### Electronic permittivity, density, band gap and volume per atom of crystals of space group P3m1 that contain oxygen: Calculated Values

Calculated with PBE in VASP, the electronic permittivity, density, band gap and volume per atom of 8 crystals of space group P3m1 that contain oxygen are collected in the table below.

```
crystal       electronic relative permittivity  density (g/cm³)  band gap (eV)  volume per atom (Å³)
Ba2SrTi3O9                               5.654              5.5           2.42                 13.12
Ba2Zr2TiPbO9                             5.797              6.6           2.56                 14.29
SrCeO3                                   5.718              5.8           1.86                 15.71
CuScO2                                   6.202              4.9           1.27                 11.97
MgBe3O4                                  3.125              2.9           4.64                  8.28
YAlO3                                    3.901              4.3           2.60                 12.63
ZrHfTiO6                                 6.888              7.3           1.86                 10.51
LiAlO2                                   3.075              2.7           2.00                 10.27
```

Crystals with a higher density mostly have a higher electronic permittivity as well. The tendency fails for SrCeO3 and CuScO2. Although SrCeO3 has the higher density, 5.8 g/cm³ against 4.9 g/cm³, its electronic permittivity of 5.718 is lower than the 6.202 of CuScO2. Of all entries, ZrHfTiO6 reaches the highest electronic permittivity (6.888) and LiAlO2 the lowest (3.075). Of the crystals listed, 3 contain titanium. Their mean electronic permittivity is 6.113, while that of the others is 4.404.